Listed below are the longitudinal speed of sound, density and lattice parameter c of 6 crystals of space group P-3m1 that contain fluorine. All values were calculated with PBE in GPAW. Volumes from PBE are typically slightly larger than measured ones, which makes the densities slightly too low.

```
crystal  longitudinal speed of sound (km/s)  density (g/cm³)  c (Å)
K2TiF6                                  3.9              2.9   4.77
Cs2SnF6                                 2.6              4.4   5.19
Rb2SnF6                                 2.8              4.1   4.95
TiTl2F6                                 2.3              6.1   4.96
K2SnF6                                  3.2              3.5   4.78
Tl2SnF6                                 2.3              6.5   4.97
```

Going down the group in K2SnF6 3.2 km/s, Rb2SnF6 2.8 km/s, Cs2SnF6 2.6 km/s, with only one element replaced, the longitudinal speed of sound decreases throughout. In general, the density is lower for crystals whose longitudinal speed of sound is higher.